The table below gives the band gap and formation energy of 7 crystals of space group Pnma that contain sulfur, calculated with PBE in GPAW 26.7.0. Of the quantities tabulated, only the mean atomic mass is obtained from the formula rather than calculated.

| crystal | band gap (eV) | formation energy (eV/atom) | mean atomic mass (u) |
|---|---|---|---|
| Na2S | 2.164 | -1.0482 | 26 |
| Ba2ZnS3 | 2.115 | -1.6845 | 73 |
| CdSbS2Cl | 1.627 | -0.6031 | 67 |
| SrSnS3 | 0.834 | -1.0314 | 61 |
| AuAsS | 0.000 | 0.0306 | 101 |
| TaS | 0.000 | -0.7228 | 107 |
| AgBiS | 0.000 | -0.0707 | 116 |

The formation energy and the band gap broadly move in opposite directions: entries whose formation energy is higher mostly have a band gap that is smaller. One departure from the trend involves Na2S and Ba2ZnS3. The formation energy is -1.0482 eV/atom for Na2S and -1.6845 eV/atom for Ba2ZnS3, whereas the band gap is 2.164 eV and 2.115 eV respectively, so the band gap of Na2S is larger despite its higher formation energy. The highest formation energy in the table belongs to AuAsS (0.0306 eV/atom). The lowest formation energy belongs to Ba2ZnS3 (-1.6845 eV/atom). Although the formation energy of Na2S (-1.0482 eV/atom) is close to that of SrSnS3 (-1.0314 eV/atom), their band gaps differ markedly: 2.164 eV against 0.834 eV. As a rule, PBE underestimates band gaps relative to measurement.